The table lists the Debye temperature and Poisson's ratio of 16 crystals of four elements, calculated with MACE-MPA-0 in MACE 0.3.16.

```
crystal      structure  elastic Debye temperature (K)  Poisson's ratio
AlCd2AgTe4        Amm2                            153            0.352
Li4HgRh2Pb         R3m                            192            0.382
Cu3PO4F3            R3                            232            0.356
MgZn3TeS3         Amm2                            269            0.334
GaInBi2O6           R3                            313            0.355
MgHfFe2Re2          Pm                            315            0.319
Y2Sc4As3Te3        P-1                            320            0.238
GaInAg2O4         C2/m                            338            0.337
AlGaW4C2         P-6m2                            370            0.312
Al8As4P3N          R3m                            401            0.327
BaHf2SnO6       P4/mmm                            421            0.300
AlGaAg2O4        P-3m1                            448            0.317
Mg2SiSnO6           Cc                            499            0.257
Na2MgSiO4       C222_1                            502            0.293
ScInSi2O7           C2                            578            0.311
SiGeSn2O8         Immm                            643            0.265
```

Of all the entries, SiGeSn2O8 has the highest Debye temperature, at 643 K. The lowest is that of AlCd2AgTe4, at 153 K. There is a general tendency for the Poisson's ratio to decrease as the Debye temperature increases. Compare AlGaAg2O4 with Y2Sc4As3Te3: the Debye temperature is 448 K and 320 K respectively, so AlGaAg2O4 has the higher Debye temperature, yet its Poisson's ratio is higher (0.317 against 0.238). With almost equal Debye temperatures, 315 K for MgHfFe2Re2 and 320 K for Y2Sc4As3Te3, the two still differ clearly in Poisson's ratio (0.319, 0.238). For the 4 crystals that contain silicon, the mean Debye temperature is 556 K. The remaining crystals give 314 K.